In GPAW, with r2SCAN, the net spin moment per atom, volume per atom and density were calculated for 15 crystals of three elements, and the table reports the results. The column of mean atomic mass needs no calculation, since it follows from the formula.

| crystal | net moment per atom (μB) | mean atomic mass (u) | volume per atom (Å³) | density (g/cm³) |
|---|---|---|---|---|
| TiV3W8 (P-4m2) | 0.17 | 139 | 16.722 | 13.83 |
| KMnBi (P4/nmm) | 0.00 | 101 | 31.200 | 5.38 |
| Mn2TeSe (P4/mmm) | 0.00 | 79 | 22.385 | 5.87 |
| Mn3PtO (P-4m2) | 0.00 | 75 | 13.580 | 9.19 |
| HfCrN2 (P-3m1) | 0.61 | 65 | 10.645 | 10.08 |
| KMnAs (P4/nmm) | 0.00 | 56 | 24.720 | 3.78 |
| TaVO4 (I4_1md) | 0.33 | 49 | 11.099 | 7.38 |
| SrRuO3 (I4/mcm) | 0.40 | 47 | 12.122 | 6.48 |
| InFeO3 (R3c) | 1.00 | 44 | 11.479 | 6.33 |
| CrWO6 (P4/mmm) | 0.00 | 41 | 12.718 | 5.42 |
| TiCu3O4 (P2/m) | 0.12 | 38 | 11.511 | 5.45 |
| Fe2MoB4 (Immm) | 0.39 | 36 | 8.329 | 7.15 |
| Cu2SiO4 (I-42m) | 0.29 | 31 | 11.503 | 4.52 |
| K2CuF4 (P2_1/c) | 0.14 | 31 | 16.107 | 3.21 |
| KFeF3 (P4/mmm) | 0.00 | 30 | 13.818 | 3.65 |

With a volume per atom of 11.479 Å³ for InFeO3 and 11.503 Å³ for Cu2SiO4, the two are almost alike in this respect, while their net spin moments per atom of 1.00 μB and 0.29 μB differ clearly. Crystals with a larger volume per atom mostly have a smaller net spin moment per atom. An exception is TiV3W8 against CrWO6: TiV3W8 has the larger volume per atom of the two (16.722 Å³ against 12.718 Å³), yet its net spin moment per atom of 0.17 μB is larger than that of CrWO6 (0.00 μB). Of the entries, 4 contain manganese, and their mean net spin moment per atom is 0.00 μB, compared with 0.31 μB for the remaining crystals.